The following table gives 15 crystals that contain indium together with their densities of states near the Fermi level, as obtained from r2SCAN calculations run in VASP. The structures themselves come from an earlier relaxation with PBE, not from the method used for the properties. The mean atomic mass in the table is not a calculated result. It follows directly from the chemical formula.

```
crystal            DOS within 0.2 eV of the Fermi level (states/eV per atom)  mean atomic mass (u)
InAuTe2 (P3m1)                                                          0.20                 141.7
In5Bi (R-3m)                                                            0.27                 130.5
InNiAu (P6_3/mmc)                                                       0.54                 123.5
InSbTe2Se (Imm2)                                                        0.43                 114.2
Sr2GaIn2Pb (P3m1)                                                       0.49                 113.6
In2Cd3 (P-3m1)                                                          0.38                 113.4
InAg (WC type)                                                          0.29                 111.3
Ta4AlInC2 (P-6m2)                                                       0.38                 111.2
InAuS2 (C2/m)                                                           0.26                  94.0
AlIn3 (P4/mmm)                                                          0.46                  92.9
InCu2Ag (F-43m)                                                         0.26                  87.4
ZnInNiAs (P3m1)                                                         0.42                  78.5
InSi (I-4m2)                                                            0.45                  71.5
Ti2InS3 (P-3m1)                                                         0.54                  51.1
Al4In (R-3m)                                                            0.41                  44.5
```

The density of states near the Fermi level and the mean atomic mass seem to vary independently in this set of crystals, with no clear pattern linking them.

Whether all of these crystals can be made is not something these calculations can answer. Some of them exist only on paper.